Worked example on crystals of space group Imma that contain aluminium: formation energy, volume per atom and band gap

We calculated the formation energy, volume per atom and band gap for 14 crystals of space group Imma that contain aluminium with PBEsol in VASP 6.6.1. The results are given in the table.

```
crystal	formation energy (eV/atom)	volume per atom (Å³)	band gap (eV)
AlGaH6	0.101	11.8	1.00
MgAl	0.016	19.0	0.00
TaAlCu	-0.272	14.2	0.00
ZrAlAg	-0.327	17.8	0.00
YAl4	-0.359	18.6	0.00
ZrAlPd	-0.752	16.7	0.00
YAlSe3	-1.207	22.9	0.58
Al2CuS2O2	-1.501	12.9	0.00
AlCuSnO4	-1.730	11.1	0.00
AlGaO3	-2.438	9.2	1.99
MgAlInO4	-2.471	11.2	2.63
ScAlO3	-3.321	9.5	3.50
YAlO3	-3.448	10.1	4.34
LaAlO3	-3.455	10.8	3.73
```

When the crystals were compared by formation energy and by band gap, a higher formation energy was mostly matched by a smaller band gap. For AlGaH6 compared with ZrAlPd, the tendency was reversed. The formation energy was 0.101 eV/atom against -0.752 eV/atom, while the band gap was 1.00 eV against 0.00 eV, so AlGaH6 had the higher formation energy and still the larger band gap. The values ScAlO3 -3.321 eV/atom, YAlO3 -3.448 eV/atom, LaAlO3 -3.455 eV/atom showed the formation energy falling at each step as one element was taken further down its group. In this set, the formation energy ranged from -3.455 eV/atom for LaAlO3 to 0.101 eV/atom for AlGaH6. Averaged over the 7 crystals that contain oxygen, the formation energy was -2.623 eV/atom. The remaining crystals averaged -0.400 eV/atom.